# Change in volume per atom and distance to the site's neighbours of point defects in crystals that contain phosphorus

This entry covers 15 point defects in crystals that contain phosphorus. Their change in volume per atom and distance to the site's neighbours come from PBE calculations run in VASP 6.6.1.

| crystal | crystal structure | defect | change in volume (%) | mean distance to neighbours (Å) |
|---|---|---|---|---|
| Li3LaSbP | P3m1 | 16.7% Mg | 0.1 | 2.924 |
| LiMgP | P-62m | 16.7% Te | 6.9 | 2.903 |
| Sc3P2 | P4/m | 12.5% As | 0.9 | 2.874 |
| Al2GaIn2P5 | Cm | Pb-doped, cell of 30 atoms | 1.5 | 2.712 |
| Ga8As7P | Pm | 6.25% Sn | 2.7 | 2.630 |
| AlInP2 | P3m1 | Sn-doped, cell of 32 atoms | 2.0 | 2.618 |
| Al8Sb3As2P3 | P3m1 | Se-doped, cell of 48 atoms | 0.5 | 2.593 |
| Al3In3As5P | P3m1 | Ge-doped, cell of 36 atoms | 1.0 | 2.580 |
| GaP | zinc blende | 25% Mg | 4.5 | 2.496 |
| MoP | WC type | C-doped, cell of 36 atoms | −1.5 | 2.351 |
| InBP2 | P-4m2 | Si-doped, cell of 32 atoms | −2.3 | 2.293 |
| GaBP2 | R3m | Si-doped, +1% biaxial strain in the (0001) plane, cell of 28 atoms | −0.3 | 2.246 |
| Ga3In3As5P | P3m1 | 6.67% C | −3.5 | 2.171 |
| Al2AsP | P-4m2 | O-doped, cell of 32 atoms | −3.3 | 2.097 |
| AlGa5P3N3 | P3m1 | C-doped, cell of 36 atoms | −0.2 | 2.065 |

Of all the crystals listed, LiMgP with 16.7% Te comes out with the largest change in volume per atom (6.9 %), while Ga3In3As5P with 6.67% C has the smallest (−3.5 %). As a rule, the change in volume per atom and the distance to the site's neighbours go up together here, though not in every case. GaP with 25% Mg and Li3LaSbP with 16.7% Mg go against this: GaP with 25% Mg has a change in volume per atom of 4.5 % and Li3LaSbP with 16.7% Mg one of 0.1 %, but the distance to the site's neighbours is 2.496 Å for GaP with 25% Mg and 2.924 Å for Li3LaSbP with 16.7% Mg, so that of GaP with 25% Mg is smaller.